## Crystals that contain titanium: computed Young's modulus, lattice thermal conductivity at 300 K, longitudinal speed of sound and transverse speed of sound

For 11 crystals that contain titanium, the Young's modulus, lattice thermal conductivity at 300 K, longitudinal speed of sound and transverse speed of sound were computed with PET-OMat-S in UPET. The table shows them.

| crystal | structure | Young's modulus (GPa) | lattice thermal conductivity at 300 K (W/(m K)) | longitudinal speed of sound (km/s) | transverse speed of sound (km/s) |
|---|---|---|---|---|---|
| TiO2 | Pbcn | 208.93 | 5.39 | 8.52 | 4.3 |
| MgTiO3 | R3c | 191.64 | 9.29 | 8.13 | 4.4 |
| TiSiO4 | I-4m2 | 232.09 | 18.25 | 9.27 | 4.9 |
| Ba2ZrTiO6 | P4mm | 207.62 | 4.84 | 6.43 | 3.8 |
| Ba2HfTiO6 | P4mm | 221.24 | 5.91 | 6.06 | 3.6 |
| Ba2TiSnO6 | P4mm | 202.68 | 5.27 | 6.10 | 3.6 |
| TiNiGe | half-Heusler | 198.33 | 19.43 | 6.16 | 3.4 |
| TiPdGe | half-Heusler | 146.15 | 23.18 | 5.41 | 2.8 |
| CaTi2PbO6 | Pmm2 | 93.38 | 2.67 | 4.68 | 2.6 |
| TiPtSi | half-Heusler | 185.94 | 26.85 | 5.42 | 2.8 |
| MgTiO3 | R-3 | 212.78 | 8.91 | 8.45 | 4.7 |

The Young's modulus does not follow the lattice thermal conductivity at 300 K in any clear way in this set. Of the crystals, 8 contain oxygen. Their mean lattice thermal conductivity at 300 K is 7.57 W/(m K), that of the others 23.15 W/(m K).